For 6 films with (11-20) faces we calculated the electron affinity, band gap and ionisation energy with WC, running PySCF 2.15.1, and the results are summarised below. Relaxation of the structures had been done with r2SCAN ahead of these runs.

```
crystal	crystal structure	film	electron affinity (eV)	band gap (eV)	ionisation energy (eV)
Al2InAs3(11-20)	P3m1	6.2 Å	4.714	0.45	5.166
AlBSb2(11-20)	R3m	8.0 Å	4.343	0.42	4.761
Cd2TeS(11-20)	R3m	4.4 Å	3.474	2.20	5.675
CdHgTeSe(11-20)	P3m1	9.1 Å	4.285	1.09	5.378
AlTlAsP(11-20)	P3m1	6.2 Å	4.671	0.49	5.166
Al2SbAs(11-20)	R3m	8.4 Å	4.095	0.90	4.990
```

Crystals with a larger band gap tend to have a smaller electron affinity. Not every pair fits. Al2InAs3(11-20) has a band gap of 0.45 eV and AlBSb2(11-20) one of 0.42 eV, yet the electron affinity of Al2InAs3(11-20) (4.714 eV) is larger than that of AlBSb2(11-20) (4.343 eV). At the top end, Al2InAs3(11-20) reaches an electron affinity of 4.714 eV, and at the bottom end Cd2TeS(11-20) has 3.474 eV. Averaged over the 3 crystals that contain arsenic, the electron affinity is 4.493 eV. For the others it is 4.034 eV.